Films that contain carbon: mean nearest-neighbour distance, surface energy and work function

Calculated values of mean nearest-neighbour distance, surface energy and work function are reported here for 9 films that contain carbon. All calculations used PBEsol as implemented in VASP.

| crystal | crystal structure | film | mean nearest-neighbour distance (Å) | surface energy (J/m²) | work function (eV) |
|---|---|---|---|---|---|
| ZrHfC2(110) | P4/mmm | 7.0 Å | 2.262 | 1.92 | 3.893 |
| InC(0001) | P6_3/mmc | 5.0 Å | 2.217 | 0.54 | 4.498 |
| Hf4CN(100) | Cmmm | 7.5 Å | 2.213 | 2.62 | 3.676 |
| HfC(001) | rock salt | 4.6 Å | 2.194 | 2.10 | 3.127 |
| Hf2TiCN2(11-20) | P3m1 | 6.3 Å | 2.073 | 3.33 | 3.462 |
| W6C5(110) | C2/m | 4.4 Å | 2.018 | 2.75 | 4.339 |
| SiSnC(11-20) | P3m1 | 5.5 Å | 1.985 | 1.36 | 4.762 |
| Si3C(11-20) | R3m | 6.6 Å | 1.983 | 1.13 | 4.814 |
| LaC2(110) | I4/mmm | 13.8 Å | 1.737 | 0.64 | 2.518 |

In this table, surface energy and mean nearest-neighbour distance appear unrelated. The mean nearest-neighbour distance ranges from 1.737 Å for LaC2(110) to 2.262 Å for ZrHfC2(110).